For 10 crystals that contain niobium, the table gives the density of states near the Fermi level, mean nearest-neighbour distance and formation energy as calculated with PBE in GPAW 26.7.0.

| crystal | structure | DOS within 0.2 eV of the Fermi level (states/eV per atom) | mean nearest-neighbour distance (Å) | formation energy (eV/atom) |
|---|---|---|---|---|
| Zr5Nb | Pmmm | 1.470 | 3.02 | 0.106 |
| TaNbV | Imma | 0.994 | 2.75 | 0.022 |
| NbAlNiCu | P4mm | 0.788 | 2.55 | -0.279 |
| TaNbP2 | C2/m | 0.631 | 2.46 | -0.590 |
| Nb2GaC | P6_3/mmc | 0.433 | 2.35 | -0.609 |
| TiNb2C3 | P-3m1 | 0.342 | 2.21 | -0.738 |
| Nb3AlN4 | Pm-3m | 0.533 | 2.19 | -0.833 |
| HfNbCN | P-6m2 | 0.408 | 2.17 | -0.903 |
| Hf2NbN3 | P-3m1 | 0.329 | 2.24 | -1.461 |
| Zr2NbN3 | P-3m1 | 0.368 | 2.25 | -1.513 |

The mean nearest-neighbour distance is largest for Zr5Nb and smallest for HfNbCN: 3.02 Å against 2.17 Å. Where the formation energy is higher, the mean nearest-neighbour distance tends to be larger too. Nb3AlN4 and Zr2NbN3 break the tendency. The formation energy is higher for Nb3AlN4 (-0.833 eV/atom, against -1.513 eV/atom), while the mean nearest-neighbour distance is smaller for Nb3AlN4 (2.19 Å, against 2.25 Å).